Calculated density of states near the Fermi level, outward shift of the neighbours, defect formation energy and maximum shift of a host atom across silicon vacancies

The table below lists the density of states near the Fermi level, outward shift of the neighbours, defect formation energy and maximum shift of a host atom of 17 silicon vacancies, all calculated with PBEsol in VASP.

```
crystal     crystal structure                                                      defect  DOS within 0.4 eV of the Fermi level (states/eV per atom)  mean outward shift of neighbours (Å)  defect formation energy (eV)  max. shift of a host atom (Å)
LaNi2Si                  R-3m                                Si vacancy, cell of 31 atoms                                                       0.75                                 -0.04                         3.571                          0.043
TiTaSi2                  R-3m                                Si vacancy, cell of 27 atoms                                                       0.48                                  0.02                         1.604                          0.044
Pt2Si3               P6_3/mmc                  Si vacancy (6-fold site), cell of 29 atoms                                                       0.31                                  0.06                         1.249                          0.063
CaMnSi                 P4/nmm                                Si vacancy, cell of 23 atoms                                                       0.81                                 -0.03                         3.210                          0.067
SrAg2Si2               I4/mmm                                Si vacancy, cell of 24 atoms                                                       0.35                                  0.06                         1.647                          0.071
HfTiNb2Si4                R3m        Si vacancy (next to 3 Hf and 3 Ti), cell of 31 atoms                                                       0.58                                  0.01                         1.942                          0.071
HfTiSi4                  Amm2                  Si vacancy (site 3 of 4), cell of 29 atoms                                                       0.29                                 -0.02                         1.614                          0.087
HfTaSi                   Pnma                                Si vacancy, cell of 23 atoms                                                       0.59                                 -0.01                         4.270                          0.117
W2MoSi6                  Fmmm   Si vacancy (next to 3 Mo, 5 Si and 2 W), cell of 26 atoms                                                       0.34                                 -0.01                         3.047                          0.125
PdPt3Si3Ge                 Pm  Si vacancy (next to 2 Pd, 4 Pt and 2 Si), cell of 31 atoms                                                       0.24                                  0.01                         1.322                          0.129
ZrTiSi4                  P2/c  Si vacancy (next to 5 Si, 1 Ti and 4 Zr), cell of 35 atoms                                                       0.44                                  0.00                         2.594                          0.150
SrAl2Si2                P-3m1                                Si vacancy, cell of 29 atoms                                                       0.23                                 -0.06                         1.745                          0.174
Ta2Si3C5                  R3m                  Si vacancy (site 1 of 3), cell of 39 atoms                                                       0.30                                  0.17                         4.601                          0.193
NbSiC2                   P3m1                  Si vacancy (site 2 of 2), cell of 31 atoms                                                       0.33                                  0.30                         6.070                          0.304
Si3Ge2C                  P3m1                  Si vacancy (next to 1 C), cell of 23 atoms                                                       0.24                                  0.20                         1.645                          0.376
Si2Ge3C                    Cm                  Si vacancy (next to 2 C), cell of 35 atoms                                                       0.21                                  0.47                         1.895                          0.508
Si3Sn2                    R3m                  Si vacancy (site 1 of 6), cell of 29 atoms                                                       0.22                                 -0.45                        -0.677                          1.978
```

The largest maximum shift of a host atom in the table belongs to the Si vacancy in Si3Sn2 (1.978 Å). The smallest maximum shift of a host atom belongs to the Si vacancy in LaNi2Si (0.043 Å). On the whole, density of states near the Fermi level and maximum shift of a host atom pull in opposite directions here: where the density of states near the Fermi level is higher, the maximum shift of a host atom is usually smaller. Exceptions exist. Take the Si vacancy in HfTaSi: its density of states near the Fermi level, 0.59 states/eV per atom, is higher than that of the Si vacancy in Pt2Si3, 0.31 states/eV per atom. Yet its maximum shift of a host atom, 0.117 Å, is larger than that of the Si vacancy in Pt2Si3, 0.063 Å. Every defect is neutral. The energies count atoms as exchanged with the pure elements.